### Table of ionisation energy, electron affinity and minimum direct gap: films with (110) faces

I used the unnamed code with HSEsol to calculate the ionisation energy, electron affinity and minimum direct gap of the 6 films with (110) faces in this table. The structures were relaxed beforehand with r2SCAN, not with the method used here.

```
crystal	crystal structure	film	ionisation energy (eV)	electron affinity (eV)	minimum direct gap (eV)
K2SiF6(110)	Fm-3m	11.4 Å	9.947	0.97	9.0
ThSiO4(110)	I4_1/amd	5.0 Å	7.900	2.59	5.3
LaNiBi(110)	half-Heusler	11.7 Å	3.573	3.17	0.4
ThCl4(110)	I4_1/amd	11.9 Å	9.128	3.82	5.3
CdGeAs2(110)	I-42d	12.6 Å	5.410	4.23	1.3
InAgSe2(110)	I-42d	13.1 Å	6.216	4.60	1.6
```

On the whole, the ionisation energy is higher where the minimum direct gap is larger. I get the highest ionisation energy for K2SiF6(110), at 9.947 eV, and the lowest ionisation energy for LaNiBi(110), at 3.573 eV.